## Calculated effective electron mass and effective hole mass of sheets that contain selenium

Calculated values (LDA, PySCF) of the effective electron mass and effective hole mass are listed for 11 sheets that contain selenium. All structures were first relaxed with PBE+D3(BJ).

```
crystal	form	electron mass (mₑ)	hole mass (mₑ)
Sn2SeS3	single layer	0.33	0.43
WMoSeS3	2 layers	0.73	0.97
WMoSe4	2 layers	0.62	1.14
Sb2TeSeS	single layer	0.10	0.62
Bi2Sb2Te5Se	3 layers	0.08	0.89
GaInSe3	single layer	0.14	0.43
Sn3Se4S2	single layer	0.32	0.66
SnSeS	single layer	0.32	0.34
GeSn3Se8	single layer	0.34	0.32
As2Se3	single layer	0.12	0.37
WSeS	3 layers	0.53	0.62
```

The effective hole mass does not follow the effective electron mass in any clear way. Range of the effective hole mass: from 0.32 mₑ for GeSn3Se8 to 1.14 mₑ for WMoSe4. Average effective hole mass of the 3 crystals that contain tungsten: 0.91 mₑ. Of the others: 0.51 mₑ.